Here we list 15 titanium vacancies together with their defect formation energy and outward shift of the neighbours. The values are results of SevenNet-0 calculations that we run in SevenNet.

| crystal | crystal structure | defect | defect formation energy (eV) | mean outward shift of neighbours (Å) |
|---|---|---|---|---|
| HfTiN2 | Cmmm | Ti vacancy (site 2 of 2), cell of 23 atoms | 2.97 | 0.09 |
| ZrTi3Si8 | C222 | Ti vacancy (10-fold site), cell of 35 atoms | 3.11 | −0.03 |
| HfTiTe4 | – | Ti vacancy, sheet, cell of 35 atoms | 2.68 | −0.03 |
| Ti3W3C5 | Cm | Ti vacancy (site 1 of 2), cell of 32 atoms | 4.96 | 0.05 |
| TiW | CsCl type | Ti vacancy, cell of 31 atoms | 3.24 | −0.19 |
| ZrHfTi2W8 | P3m1 | Ti vacancy (next to 3 Ti, 12 W and 1 Zr), cell of 35 atoms | 4.53 | 0.02 |
| ZrTi3O8 | Cm | Ti vacancy (site 2 of 3), cell of 35 atoms | 12.96 | 0.25 |
| Li4TiO4 | Cmcm | Ti vacancy, cell of 35 atoms | 15.53 | 0.28 |
| Zr2TiSe6 | – | Ti vacancy, sheet, cell of 35 atoms | 4.69 | 0.04 |
| BaSrTi2O6 | P4mm | Ti vacancy (5-fold site), cell of 29 atoms | 13.73 | 0.14 |
| ZrTiC2 | R-3m | Ti vacancy, cell of 27 atoms | 7.73 | 0.12 |
| Ti4AlInN2 | P-6m2 | Ti vacancy (site 1 of 2), cell of 31 atoms | 3.31 | 0.08 |
| Ba2SrTi3O9 | P4mm | Ti vacancy (site 3 of 3), cell of 29 atoms | 13.62 | 0.19 |
| TiAl3O6 | R3 | Ti vacancy, cell of 39 atoms | 1.42 | 0.10 |
| Ti6AlInC2 | P4/mmm | Ti vacancy (site 2 of 3), cell of 29 atoms | 2.59 | −0.01 |

Crystals with a higher defect formation energy mostly have a larger outward shift of the neighbours as well. Compare the Ti vacancy in TiW with the Ti vacancy in TiAl3O6: the Ti vacancy in TiW has the higher defect formation energy, 3.24 eV against 1.42 eV, while its outward shift of the neighbours of −0.19 Å is smaller than the 0.10 Å of the Ti vacancy in TiAl3O6. Averaging the outward shift of the neighbours gives 0.19 Å over the 5 crystals that contain oxygen and 0.01 Å over the others. Of all crystals in the table, the Ti vacancy in Li4TiO4 has the largest outward shift of the neighbours (0.28 Å) and the Ti vacancy in TiW the smallest (−0.19 Å). Defect energies on this page are for neutral defects, with atoms exchanged with the pure elements.